### Effective electron mass and band gap of crystals of three elements

In this section we compare 6 crystals of three elements. With mBJ+SOC in VASP 6.6.1, we calculate their effective electron mass and band gap, which the table lists. The crystal structures come from an earlier relaxation with PBEsol. The mean atomic mass does not come from the calculations. It follows directly from the chemical formula.

```
crystal  structure  mean atomic mass (u)  electron mass (mₑ)  band gap (eV)
GeSiC2       P-4m2                 31.18                 0.3            2.4
Si3SnC4      P-43m                 31.38                 0.5            2.4
KLiTe       P4/nmm                 57.88                 0.3            3.8
NaYbS2        R-3m                 65.04                 0.6            3.5
NaYbSe2       R-3m                 88.50                 0.5            2.7
NaYbTe2       R-3m                112.81                 0.5            1.5
```

We find no clear connection between the band gap and the mean atomic mass of these crystals. The band gap declines steadily through the series NaYbS2 3.5 eV, NaYbSe2 2.7 eV, NaYbTe2 1.5 eV, in which one element moves down its group.